# Crystals of space group R3m: computed bulk modulus, mean nearest-neighbour distance and maximum zone-centre phonon frequency without LO shift

Listed are 10 crystals of space group R3m with their bulk modulus, mean nearest-neighbour distance and maximum zone-centre phonon frequency without LO shift, all calculated with PBE as implemented in VASP.

\begin{tabular}{lrrr}
\hline
crystal & bulk modulus (GPa) & mean nearest-neighbour distance (Å) & max. phonon at Γ, no LO shift (cm⁻¹) \\
\hline
CsScPBr & 31.23 & 2.93 & 286.3 \\
GeSb7 & 32.28 & 2.86 & 159.1 \\
GeTe & 32.63 & 2.85 & 137.8 \\
Hg2TeSe & 37.48 & 2.76 & 147.7 \\
Al2GaIn2Sb5 & 42.46 & 2.74 & 306.0 \\
GaIn4Sb3As2 & 40.95 & 2.73 & 204.2 \\
MnCdSe2 & 47.42 & 2.58 & 204.8 \\
Ga5SbAs4 & 56.27 & 2.50 & 257.2 \\
Si9Sn & 79.16 & 2.38 & 486.4 \\
Cu3AgSO & 51.49 & 1.97 & 533.0 \\
\hline
\end{tabular}

The mean nearest-neighbour distance of CsScPBr, 2.93 Å, is the largest mean nearest-neighbour distance listed, while that of Cu3AgSO, 1.97 Å, is the smallest mean nearest-neighbour distance. Crystals with a larger mean nearest-neighbour distance mostly have a lower bulk modulus, though not without exception. Compare Al2GaIn2Sb5 with GaIn4Sb3As2: the mean nearest-neighbour distance is 2.74 Å against 2.73 Å, while the bulk modulus is 42.46 GPa against 40.95 GPa, so the bulk modulus of Al2GaIn2Sb5 is higher despite its larger mean nearest-neighbour distance.